This table gives computed density and volume per atom for 8 crystals of space group Fmm2. The calculations used AM05 as implemented in SIESTA. We list the mean atomic mass for reference. It derives from the formula, not from the calculations.

```json
[
  {"crystal": "ZrSi3O8", "mean atomic mass (u)": 25.29, "density (g/cm³)": 2.02, "volume per atom (Å³)": 20.8},
  {"crystal": "Ba3Ti2O7", "mean atomic mass (u)": 51.64, "density (g/cm³)": 6.01, "volume per atom (Å³)": 14.3},
  {"crystal": "Al3InCu2", "mean atomic mass (u)": 53.81, "density (g/cm³)": 5.70, "volume per atom (Å³)": 15.7},
  {"crystal": "Ti3TaZn2Si2", "mean atomic mass (u)": 63.94, "density (g/cm³)": 7.30, "volume per atom (Å³)": 14.5},
  {"crystal": "CdCu2SnTe2S2", "mean atomic mass (u)": 84.69, "density (g/cm³)": 5.59, "volume per atom (Å³)": 25.1},
  {"crystal": "Y2ZrHf2Ti3", "mean atomic mass (u)": 96.20, "density (g/cm³)": 7.27, "volume per atom (Å³)": 22.0},
  {"crystal": "TiTa3Zn2Si2", "mean atomic mass (u)": 97.21, "density (g/cm³)": 10.78, "volume per atom (Å³)": 15.0},
  {"crystal": "Y2Zr3Hf2Ti", "mean atomic mass (u)": 107.04, "density (g/cm³)": 7.64, "volume per atom (Å³)": 23.3}
]
```

A higher mean atomic mass usually goes with a higher density in this set. An exception appears for CdCu2SnTe2S2 and Ba3Ti2O7. Their mean atomic masses are 84.69 u and 51.64 u, so the mean atomic mass of CdCu2SnTe2S2 is higher. Their densities are 5.59 g/cm³ and 6.01 g/cm³, so the density of CdCu2SnTe2S2 is lower. CdCu2SnTe2S2 is less dense than Ba3Ti2O7 despite its heavier atoms. The reason is the volume per atom, which is 25.1 Å³ for CdCu2SnTe2S2 and 14.3 Å³ for Ba3Ti2O7. Since density is the mean atomic mass divided by this volume, the extra room outweighs the extra mass. Among these crystals, the density is highest for TiTa3Zn2Si2 (10.78 g/cm³). It is lowest for ZrSi3O8 (2.02 g/cm³).

Such calculations leave open whether each of these crystals can be made. Some are so far known only on paper.